Calculated minimum optical phonon frequency, density, formation energy and volume per atom for crystals that contain oxygen

For 10 crystals that contain oxygen we calculated the minimum optical phonon frequency, density, formation energy and volume per atom with SevenNet-l3i5, using SevenNet 0.13.0, and the results are collected in the following table.

```
crystal              min. optical phonon at Γ (cm⁻¹)  density (g/cm³)  formation energy (eV/atom)  volume per atom (Å³)
GePbH2O4 (I-42d)                              −690.2            5.952                       −1.30                12.061
Zr3SnPb2O9 (P4/mmm)                           −159.6            7.076                       −2.34                14.875
Sr3Zr2SnO9 (P4/mmm)                            −60.1            5.401                       −2.86                14.511
Ba2SnPbO6 (I4/m)                                13.6            7.411                       −1.93                15.608
Cu2HgSiO4 (Pmn2_1)                              17.1            6.917                       −1.16                12.597
TiPbSeO2 (P4mm)                                 23.3            6.625                       −1.78                18.349
Ba2SrZr3O9 (Amm2)                               24.9            5.672                       −3.22                15.223
NaCuRe2O8 (I-4)                                 28.9            5.268                       −1.47                15.416
Sr2AgO4 (I4/mmm)                                62.5            5.433                       −1.56                15.155
RbO (Immm)                                      81.3            3.606                       −1.01                23.363
```

RbO has the highest minimum optical phonon frequency here, 81.3 cm⁻¹, while GePbH2O4 has the lowest minimum optical phonon frequency, −690.2 cm⁻¹. The volume per atom and the minimum optical phonon frequency mostly rise together here. The tendency does not hold everywhere. Compare Ba2SnPbO6 and Sr2AgO4: the volume per atom is 15.608 Å³ for Ba2SnPbO6 and 15.155 Å³ for Sr2AgO4, while the minimum optical phonon frequency is 13.6 cm⁻¹ for Ba2SnPbO6 and 62.5 cm⁻¹ for Sr2AgO4, so the minimum optical phonon frequency of Ba2SnPbO6 is lower. Negative values in the phonon table should be read as imaginary frequencies, and any imaginary frequency tells us the structure is not stable in the form given here.